**Maximum gap near the Fermi level and outward shift of the neighbours of tin vacancies: calculated values**

We calculated the maximum gap near the Fermi level and outward shift of the neighbours of 16 tin vacancies with PBEsol, using GPAW 26.7.0, and collected the results in the table below.

| crystal | crystal structure | defect | max. gap near the Fermi level (eV) | mean outward shift of neighbours (Å) |
|---|---|---|---|---|
| K4SnTe4 | P-43m | Sn vacancy, cell of 35 atoms | 0.85 | 0.52 |
| Cs2SnI3Cl3 | R3m | Sn vacancy, cell of 35 atoms | 0.57 | 0.41 |
| GeSn2Se6 | – | Sn vacancy, sheet, cell of 26 atoms | 0.42 | 0.23 |
| CdSnO3 | R32 | Sn vacancy, cell of 29 atoms | 0.52 | 0.21 |
| BaSnF4 | – | Sn vacancy, sheet, cell of 23 atoms | 2.37 | 0.19 |
| SnO2 | P4_2/mnm | Sn vacancy, cell of 23 atoms | 1.16 | 0.09 |
| SnPbTeS | R3m | Sn vacancy, cell of 27 atoms | 0.25 | 0.08 |
| Ge2SnTe2Se | P3m1 | Sn vacancy, cell of 23 atoms | 0.31 | 0.07 |
| GeSn3O8 | Immm | Sn vacancy (site 1 of 2), cell of 23 atoms | 1.06 | 0.04 |
| GeSnO4 | Pmn2_1 | Sn vacancy, cell of 23 atoms | 0.98 | 0.03 |
| SnPbO3 | cubic perovskite | Sn vacancy, cell of 39 atoms | 2.44 | 0.03 |
| Cs2SnI5Br | I4mm | Sn vacancy, cell of 35 atoms | 0.61 | −0.01 |
| SnSeS | – | Sn vacancy (next to 2 S and 4 Se), sheet, cell of 26 atoms | 0.83 | −0.10 |
| SnSe2 | – | Sn vacancy, sheet, cell of 35 atoms | 0.36 | −0.27 |
| Sn3Se4S2 | – | Sn vacancy (next to 1 S and 5 Se), sheet, cell of 26 atoms | 0.57 | −0.42 |
| GeSnSe4 | I-4 | Sn vacancy, +0.8% biaxial strain in the (001) plane, cell of 29 atoms | 0.67 | −0.54 |

No clear relation between the outward shift of the neighbours and the maximum gap near the Fermi level was found in this table. A mean outward shift of the neighbours of −0.17 Å was found for the 6 crystals that contain selenium, and one of 0.16 Å for the rest. Among these crystals, the outward shift of the neighbours was largest for the Sn vacancy in K4SnTe4, with 0.52 Å, and smallest for the Sn vacancy in GeSnSe4, with −0.54 Å.